So far, 7 crystals of four elements have been calculated with LDA in SIESTA, and their band gaps are listed in the table. Before these calculations, all structures were relaxed with r2SCAN. The column of mean atomic masses follows from each formula and needs no calculation.

| crystal | mean atomic mass (u) | band gap (eV) |
|---|---|---|
| ScInCu2O4 (P-3m1) | 43.86 | 0.79 |
| HfAg2PbO4 (P-6m2) | 83.18 | 0.19 |
| SiGe2SnO8 (Cmmm) | 35.00 | 1.63 |
| AlIn3Sb2P2 (Amm2) | 84.61 | 0.00 |
| Ga2InB2Sb5 (R3m) | 88.47 | 0.00 |
| Sr2TaInO6 (I4/m) | 56.70 | 3.98 |
| HfCoNiSi2 (Cmme) | 70.46 | 0.00 |

On average, the band gap comes to 1.65 eV for the 4 crystals that contain oxygen, against 0.00 eV for the rest. As a rule, a larger band gap goes along with a lower mean atomic mass in this table. The trend does not hold for HfAg2PbO4 and HfCoNiSi2. Although HfAg2PbO4 has the larger band gap (0.19 eV against 0.00 eV), its mean atomic mass is higher: 83.18 u against 70.46 u.